Listed below are 8 crystals of space group C2. Their effective electron mass, formation energy and density were calculated in CP2K 2026.2 with LDA.

| crystal | electron mass (mₑ) | formation energy (eV/atom) | density (g/cm³) |
|---|---|---|---|
| Sn2CO6 | 0.350 | −1.43 | 5.417 |
| Al3BiO6 | 0.671 | −2.65 | 4.822 |
| AlGa2SbAs2 | 0.044 | −0.30 | 5.043 |
| CaMg5N4 | 0.169 | −0.86 | 2.832 |
| Ca3Mg3N4 | 0.173 | −0.90 | 2.812 |
| SnSiO4 | 0.572 | −2.19 | 3.542 |
| MgZn2CdO4 | 0.178 | −1.73 | 5.248 |
| YAl2Ga2InN6 | 0.244 | −1.10 | 5.384 |

- On the whole, the higher the formation energy, the smaller the effective electron mass.
- An exception is Sn2CO6: its formation energy is higher than that of MgZn2CdO4 (−1.43 eV/atom against −1.73 eV/atom), yet its effective electron mass is larger (0.350 mₑ against 0.178 mₑ).
- Averaged over the 4 crystals that contain oxygen, effective electron mass is 0.443 mₑ. The remaining crystals average 0.158 mₑ.
- Al3BiO6 has the largest effective electron mass (0.671 mₑ), and AlGa2SbAs2 has the smallest effective electron mass (0.044 mₑ).